**Computed elastic constant C44, lattice parameter a and transverse speed of sound of crystals with the half-Heusler structure**

The following 13 crystals with the half-Heusler structure were calculated with PBEsol. The program was Quantum ESPRESSO. The table shows their elastic constant C44, lattice parameter a and transverse speed of sound.

```
crystal  C44 (GPa)  a (Å)  transverse speed of sound (km/s)
BaSrSn         9.4  8.119                               1.7
LiAgS         23.8  5.896                               2.2
ScPdAs        60.5  6.056                               2.5
HfRuTe        62.9  6.242                               2.4
TaTlPt        65.2  6.245                               1.9
PtIrSi        67.2  5.618                               2.5
NbRuSb        69.8  6.123                               2.8
LiZnN         77.5  4.849                               4.3
NbRuAs        82.4  5.903                               2.9
TaRuAs        83.9  5.908                               2.5
NbRuP         90.8  5.786                               3.1
TaGaPt        98.8  5.993                               2.3
TiNiSi       109.4  5.516                               4.3
```

In the series NbRuP 3.1 km/s, NbRuAs 2.9 km/s, NbRuSb 2.8 km/s, one element is replaced by the next one down its group. With each step, the transverse speed of sound decreases. The transverse speed of sound and the lattice parameter a tend to move in opposite directions. Where the transverse speed of sound is higher, the lattice parameter a is mostly smaller.

NbRuSb is an exception. Its transverse speed of sound is higher than that of LiAgS (2.8 km/s against 2.2 km/s). Yet its lattice parameter a, 6.123 Å, is larger than that of LiAgS, 5.896 Å. The same holds for NbRuAs and PtIrSi. The transverse speed of sound of NbRuAs is 2.9 km/s, and that of PtIrSi is 2.5 km/s. Thus NbRuAs has the higher transverse speed of sound. Its lattice parameter a of 5.903 Å is nevertheless larger than the 5.618 Å of PtIrSi.